Surface energy, minimum direct gap and electron affinity of films with (11-20) faces

For 11 films with (11-20) faces, r2SCAN calculations in GPAW 26.7.0 yield the surface energy, minimum direct gap and electron affinity shown in the table.

```json
[
  {"crystal": "Li2S(11-20)", "crystal structure": "P6_3/mmc", "film": "5.8 Å", "surface energy (J/m²)": 0.530, "minimum direct gap (eV)": 3.50, "electron affinity (eV)": 1.8},
  {"crystal": "Ca2TeSe(11-20)", "crystal structure": "R3m", "film": "7.1 Å", "surface energy (J/m²)": 0.426, "minimum direct gap (eV)": 2.73, "electron affinity (eV)": 2.4},
  {"crystal": "Al2InP3(11-20)", "crystal structure": "P3m1", "film": "4.0 Å", "surface energy (J/m²)": 0.706, "minimum direct gap (eV)": 2.63, "electron affinity (eV)": 3.6},
  {"crystal": "CsLuS2(11-20)", "crystal structure": "R-3m", "film": "6.0 Å", "surface energy (J/m²)": 0.660, "minimum direct gap (eV)": 2.25, "electron affinity (eV)": 1.8},
  {"crystal": "Ca2PI(11-20)", "crystal structure": "R-3m", "film": "4.3 Å", "surface energy (J/m²)": 0.652, "minimum direct gap (eV)": 2.05, "electron affinity (eV)": 2.1},
  {"crystal": "In3AsP2(11-20)", "crystal structure": "P3m1", "film": "8.4 Å", "surface energy (J/m²)": 0.647, "minimum direct gap (eV)": 1.45, "electron affinity (eV)": 3.9},
  {"crystal": "Al2PN(11-20)", "crystal structure": "P3m1", "film": "10.5 Å", "surface energy (J/m²)": 0.263, "minimum direct gap (eV)": 1.42, "electron affinity (eV)": 3.8},
  {"crystal": "HgCdTe2(11-20)", "crystal structure": "R3m", "film": "9.4 Å", "surface energy (J/m²)": 0.208, "minimum direct gap (eV)": 1.31, "electron affinity (eV)": 4.0},
  {"crystal": "GaInSb2(11-20)", "crystal structure": "R3m", "film": "6.7 Å", "surface energy (J/m²)": 0.501, "minimum direct gap (eV)": 0.69, "electron affinity (eV)": 4.5},
  {"crystal": "Al2AsP(11-20)", "crystal structure": "R3m", "film": "5.9 Å", "surface energy (J/m²)": 0.988, "minimum direct gap (eV)": 0.63, "electron affinity (eV)": 5.0},
  {"crystal": "BaAgAs(11-20)", "crystal structure": "P6_3/mmc", "film": "11.4 Å", "surface energy (J/m²)": 0.801, "minimum direct gap (eV)": 0.30, "electron affinity (eV)": 3.2}
]
```

The minimum direct gap and the electron affinity mostly move in opposite directions across the table. The trend fails for In3AsP2(11-20) against BaAgAs(11-20): In3AsP2(11-20) leads in minimum direct gap (1.45 eV against 0.30 eV), but its electron affinity is larger (3.9 eV against 3.2 eV). Splitting the table, the 3 crystals that contain arsenic give a mean minimum direct gap of 0.79 eV, the remaining ones 2.07 eV.